Each of the 14 crystals of space group P3m1 that contain phosphorus below appears with its longitudinal speed of sound and minimum optical phonon frequency, computed with PET-OMAD-S in UPET.

```
crystal	longitudinal speed of sound (km/s)	min. optical phonon at Γ (cm⁻¹)
Ga2BP3	6.65	73.5
Al5BPN5	10.15	95.2
In2AsP	4.27	45.8
AlIn2Sb2P	4.07	37.3
Al3GaP2N2	7.34	77.6
Ga3SbPN	4.52	49.1
HfMoPC	6.15	144.4
Al3GaPN3	8.15	109.9
In3SbPN	3.91	33.8
B3AsPN	8.95	153.9
Al2InAsP2	5.60	53.6
Al6SbAs2P3	5.97	41.6
Al6AsPN4	7.16	49.1
Ga3AsPN	5.32	55.0
```

Of all entries, Al5BPN5 has the highest longitudinal speed of sound (10.15 km/s) and In3SbPN the lowest (3.91 km/s). There is a tendency for the longitudinal speed of sound to be higher where the minimum optical phonon frequency is higher. For HfMoPC and Al3GaP2N2, the tendency is reversed. Although HfMoPC has the higher minimum optical phonon frequency (144.4 cm⁻¹ against 77.6 cm⁻¹), its longitudinal speed of sound of 6.15 km/s is lower than that of Al3GaP2N2, 7.34 km/s. The 3 crystals that contain boron have a mean longitudinal speed of sound of 8.58 km/s, while the others average 5.68 km/s.